# Calculated maximum shift of a host atom and outward shift of the neighbours for point defects in crystals that contain nitrogen

Below are 10 point defects in crystals that contain nitrogen. For each one, the table gives maximum shift of a host atom and outward shift of the neighbours. The values come from SevenNet-0 calculations in SevenNet.

```
crystal        crystal structure                                               defect  max. shift of a host atom (Å)  mean outward shift of neighbours (Å)
Ti4C3N                      R-3m      N-on-C antisite (site 1 of 2), cell of 32 atoms                           0.02                                  0.01
WMoN2                     Pmc2_1   N vacancy (next to 2 Mo and 4 W), cell of 31 atoms                           0.06                                 -0.01
Si3N4                      I-43d                          N vacancy, cell of 27 atoms                           0.12                                 -0.11
ZnGeAsN                     P3m1                  As-on-Ge antisite, cell of 36 atoms                           0.15                                  0.15
Sc3AlIn3N7                    Cm           Sc vacancy (site 2 of 3), cell of 27 atoms                           0.18                                  0.15
ZnGa6SiN8                  P-42m  N vacancy (next to 3 Ga and 1 Si), cell of 31 atoms                           0.23                                 -0.08
Sc8Al2GaInN12                P-1            N vacancy (site 1 of 6), cell of 23 atoms                           0.26                                  0.06
ScAl2Ga3N6                    Cm           Ga vacancy (site 3 of 3), cell of 35 atoms                           0.29                                  0.19
B4P3N                       Pmm2            P vacancy (site 2 of 2), cell of 31 atoms                           0.43                                  0.27
Sc3GaIn3N7                   R3m           In vacancy (site 1 of 3), cell of 41 atoms                           0.46                                  0.17
```

Sort the crystals by maximum shift of a host atom. The outward shift of the neighbours then mostly rises along the list. So a larger maximum shift of a host atom tends to go with a larger outward shift of the neighbours. The tendency does not hold for the N vacancy in Si3N4 and the N-on-C antisite in Ti4C3N. The maximum shift of a host atom is 0.12 Å for the N vacancy in Si3N4 and 0.02 Å for the N-on-C antisite in Ti4C3N. The outward shift of the neighbours is -0.11 Å for the N vacancy in Si3N4 and 0.01 Å for the N-on-C antisite in Ti4C3N, so smaller for the N vacancy in Si3N4. The P vacancy in B4P3N has the largest outward shift of the neighbours, at 0.27 Å. The N vacancy in Si3N4 has the smallest, at -0.11 Å.